**Films that contain germanium: surface energy and density of states near the Fermi level**

Below are surface energy and density of states near the Fermi level for 15 films that contain germanium. The values come from PBEsol calculations run in VASP.

<table>
<tr><th>crystal</th><th>crystal structure</th><th>film</th><th>surface energy (J/m²)</th><th>DOS within 0.2 eV of the Fermi level (states/eV per atom)</th></tr>
<tr><td>YTiGe(100)</td><td>P4/nmm</td><td>8.0 Å</td><td>1.715</td><td>1.3</td></tr>
<tr><td>Al2Ni9Ge(0001)</td><td>P-3m1</td><td>6.1 Å</td><td>2.243</td><td>1.1</td></tr>
<tr><td>Co3Ge2(11-20)</td><td>P-6m2</td><td>7.8 Å</td><td>1.730</td><td>1.1</td></tr>
<tr><td>CaGe2(10-10)</td><td>P6_3mc</td><td>3.5 Å</td><td>0.885</td><td>0.8</td></tr>
<tr><td>PdIrGe(100)</td><td>P4/nmm</td><td>9.6 Å</td><td>1.600</td><td>0.6</td></tr>
<tr><td>Ti2Si3Ge(110)</td><td>C222_1</td><td>17.9 Å</td><td>1.906</td><td>0.5</td></tr>
<tr><td>W3Si4Ge2(010)</td><td>Fmm2</td><td>20.6 Å</td><td>2.180</td><td>0.4</td></tr>
<tr><td>NiSiGe(110)</td><td>half-Heusler</td><td>3.9 Å</td><td>1.203</td><td>0.4</td></tr>
<tr><td>WMo2Si2Ge4(001)</td><td>C2/m</td><td>18.7 Å</td><td>1.662</td><td>0.4</td></tr>
<tr><td>Cu3Ge(100)</td><td>Pmmn</td><td>10.4 Å</td><td>1.164</td><td>0.4</td></tr>
<tr><td>LiTlGe(10-10)</td><td>P6_3mc</td><td>7.8 Å</td><td>0.451</td><td>0.3</td></tr>
<tr><td>GeSb2Te2Se2(11-20)</td><td>R-3m</td><td>8.5 Å</td><td>0.357</td><td>0.3</td></tr>
<tr><td>Pd4SiGe(100)</td><td>C2/m</td><td>13.2 Å</td><td>1.103</td><td>0.3</td></tr>
<tr><td>Si2Ge2SnC(100)</td><td>Imm2</td><td>7.2 Å</td><td>0.840</td><td>0.3</td></tr>
<tr><td>Si2GeC(10-10)</td><td>P6_3mc</td><td>11.8 Å</td><td>0.445</td><td>0.3</td></tr>
</table>

Mostly, the density of states near the Fermi level is higher in crystals whose surface energy is higher. W3Si4Ge2(010) and CaGe2(10-10) go against this. W3Si4Ge2(010) has the higher surface energy (2.180 J/m² against 0.885 J/m²), yet its density of states near the Fermi level is lower: 0.4 states/eV per atom against 0.8 states/eV per atom.